### Table of maximum atomic spin moment and gap between filled and empty levels for point defects in crystals that contain titanium

This entry covers 13 point defects in crystals that contain titanium. Their maximum atomic spin moment and gap between filled and empty levels come from PBEsol calculations run in CP2K. Each crystal structure had first been relaxed with r2SCAN, and these calculations build on that.

```
crystal     crystal structure                                      defect  max. spin moment of an atom (μB)  gap between filled and empty levels (eV)
HfTiAl4O10               Amm2           Ti interstitial, cell of 49 atoms                              0.00                                      0.00
ZrHf2TiO8                 I-4                  Sc-doped, cell of 24 atoms                              0.21                                      0.00
PbTiO3                   P4mm                  Te-doped, cell of 40 atoms                              0.30                                      0.00
SrTiO3                 I4/mcm                  Ir-doped, cell of 40 atoms                              0.57                                      0.00
Zr2HfTiO8                 I-4  Zr vacancy (4-fold site), cell of 23 atoms                              0.64                                      0.09
TiSn3S8                  R-3m                   P-doped, cell of 24 atoms                              0.70                                      0.03
BaSrTi2O6                P4mm                                     8.33% N                              0.71                                      0.00
TiO2                   rutile                                      25% La                              0.78                                      0.38
BaTiB2O6                  R-3                 B vacancy, cell of 29 atoms                              0.79                                      0.10
HfTi3O8                    Cm  Ti vacancy (site 1 of 3), cell of 35 atoms                              0.82                                      0.30
TiGeO4                P-42_1m                Ge vacancy, cell of 23 atoms                              0.94                                      0.00
HfTiO4                  I-4m2                Hf vacancy, cell of 29 atoms                              1.31                                      0.23
Ba2SrTi3O9               Amm2                  Fe-doped, cell of 30 atoms                              3.20                                      0.42
```

In general, where the maximum atomic spin moment is larger, the gap between filled and empty levels is larger too, with some exceptions. It does not hold for the Ge vacancy in TiGeO4 and the Zr vacancy in Zr2HfTiO8. Here the crystal with the larger maximum atomic spin moment, the Ge vacancy in TiGeO4 (0.94 μB against 0.64 μB), is also the one whose gap between filled and empty levels is smaller (0.00 eV against 0.09 eV). TiO2 with 25% La and the B vacancy in BaTiB2O6 have nearly the same maximum atomic spin moment (0.78 μB and 0.79 μB) but clearly different gaps between filled and empty levels (0.38 eV and 0.10 eV).